For 9 point defects in crystals that contain phosphorus, the following table gives the defect formation energy and maximum shift of a host atom. All values were calculated with r2SCAN, using VASP.

```json
[
  {"crystal": "GaAlP2", "crystal structure": "Cm", "defect": "P vacancy (site 2 of 6), cell of 35 atoms", "defect formation energy (eV)": 4.0, "max. shift of a host atom (Å)": 0.31},
  {"crystal": "Ga3In3AsP5", "crystal structure": "P3m1", "defect": "P-on-Ga antisite (site 2 of 3), cell of 36 atoms", "defect formation energy (eV)": 2.8, "max. shift of a host atom (Å)": 0.17},
  {"crystal": "Al4GaB3P8", "crystal structure": "Cm", "defect": "P vacancy (site 1 of 6), cell of 31 atoms", "defect formation energy (eV)": 2.5, "max. shift of a host atom (Å)": 0.49},
  {"crystal": "ZrCuSiP", "crystal structure": "P4/nmm", "defect": "Si vacancy, cell of 31 atoms", "defect formation energy (eV)": 2.0, "max. shift of a host atom (Å)": 0.05},
  {"crystal": "Sr3P4", "crystal structure": "Fdd2", "defect": "Sr vacancy (site 2 of 2), cell of 27 atoms", "defect formation energy (eV)": 1.9, "max. shift of a host atom (Å)": 0.16},
  {"crystal": "Ca2Cu6P5", "crystal structure": "I4/mmm", "defect": "P vacancy (site 3 of 3), cell of 25 atoms", "defect formation energy (eV)": 1.7, "max. shift of a host atom (Å)": 0.13},
  {"crystal": "In2AsP", "crystal structure": "R3m", "defect": "As-on-P antisite, cell of 28 atoms", "defect formation energy (eV)": -0.1, "max. shift of a host atom (Å)": 0.06},
  {"crystal": "Al4As3P", "crystal structure": "R3m", "defect": "P-on-As antisite (site 1 of 3), cell of 32 atoms", "defect formation energy (eV)": -0.2, "max. shift of a host atom (Å)": 0.07},
  {"crystal": "Ga6As3P2N", "crystal structure": "Cm", "defect": "P-on-As antisite (site 1 of 3), cell of 36 atoms", "defect formation energy (eV)": -0.2, "max. shift of a host atom (Å)": 0.06}
]
```

There is a tendency for maximum shift of a host atom and defect formation energy to go together: a larger maximum shift of a host atom generally comes with a higher defect formation energy. An exception is the P-on-As antisite in Al4As3P: its maximum shift of a host atom is larger than that of the Si vacancy in ZrCuSiP (0.07 Å against 0.05 Å), yet its defect formation energy is lower (-0.2 eV against 2.0 eV). The largest maximum shift of a host atom in the table belongs to the P vacancy in Al4GaB3P8, at 0.49 Å, and the smallest to the Si vacancy in ZrCuSiP, at 0.05 Å. The defect energies are for neutral defects, with atoms exchanged with the pure elements.